The table holds band gap and maximum zone-centre phonon frequency without LO shift for 6 crystals that contain oxygen. The values come from LDA calculations run in GPAW.

```
crystal                    band gap (eV)  max. phonon at Γ, no LO shift (cm⁻¹)
CeSO (half-Heusler)                1.155                                 334.7
BaPbO3 (cubic perovskite)          0.000                                 589.3
PbTiO3 (cubic perovskite)          1.497                                 506.9
NbAlO4 (P-4m2)                     2.319                                 732.7
SrTiO3 (R3m)                       1.882                                 557.6
GeO2 (P3_121)                      3.288                                 934.3
```

Of all entries, GeO2 has the largest band gap, at 3.288 eV, and BaPbO3 the smallest, at 0.000 eV. The tendency is clear but not strict: a higher maximum zone-centre phonon frequency without LO shift usually means a larger band gap. Compare BaPbO3 with PbTiO3: maximum zone-centre phonon frequency without LO shift 589.3 cm⁻¹ against 506.9 cm⁻¹, band gap 0.000 eV against 1.497 eV. The maximum zone-centre phonon frequency without LO shift of BaPbO3 is higher, yet its band gap is smaller.